This table gives the mean nearest-neighbour distance and density of 10 crystals of two elements as calculated with SevenNet-0 in SevenNet. No calculation enters the mean atomic mass, which follows from the composition given by each formula.

| crystal | structure | mean nearest-neighbour distance (Å) | density (g/cm³) | mean atomic mass (u) |
|---|---|---|---|---|
| SiC2 | P-3m1 | 1.6488 | 3.195 | 17 |
| Si3Sn | Pmn2_1 | 2.4160 | 3.550 | 51 |
| Sc2O3 | Ia-3 | 2.1031 | 3.763 | 28 |
| In2O3 | P-4m2 | 2.2234 | 6.314 | 56 |
| Sc2Pb | P6_3/mmc | 3.0236 | 6.877 | 99 |
| Ni3Ge | Cu3Au type | 2.5214 | 9.109 | 62 |
| Pd4B3 | C2/c | 2.0883 | 9.463 | 65 |
| TaIn | CsCl type | 2.9625 | 12.269 | 148 |
| Ti2W3 | I4/mmm | 2.7223 | 13.398 | 129 |
| CuAu2 | I4/mcm | 2.6193 | 15.516 | 152 |

No crystal here exceeds Sc2Pb in mean nearest-neighbour distance, which reaches 3.0236 Å, and none falls below SiC2, which comes to 1.6488 Å. As a rule, where the mean atomic mass is higher, the mean nearest-neighbour distance is larger too. The mean atomic mass of Pd4B3 is higher than that of Si3Sn, 65 u compared with 51 u, and still its mean nearest-neighbour distance is smaller: 2.0883 Å for Pd4B3, 2.4160 Å for Si3Sn.